Listed below are 7 crystals that contain indium with their bulk modulus, volume per atom and shear modulus, as calculated with r2SCAN+D3(BJ) in VASP 6.6.1.

```
crystal        structure  bulk modulus (GPa)  volume per atom (Å³)  shear modulus (GPa)
GaInS2              C2/m                  34                23.887                   18
InTe            P6_3/mmc                  23                36.073                   13
In2Au       antifluorite                  75                23.228                   23
GaInSe2              R3m                  32                27.001                   20
AlGaInSb3           P3m1                  51                30.677                   27
AlGaIn2As4          Pmm2                  68                25.148                   37
Al3InSe4              Cm                  29                25.911                   18
```

Crystals with a higher bulk modulus tended to have a smaller volume per atom. The tendency did not hold for AlGaInSb3 and Al3InSe4. With a higher bulk modulus (51 GPa against 29 GPa), AlGaInSb3 nevertheless had the larger volume per atom of the two (30.677 Å³ against 25.911 Å³). InTe showed the largest volume per atom in the table (36.073 Å³), while the smallest volume per atom, 23.228 Å³, was found for In2Au.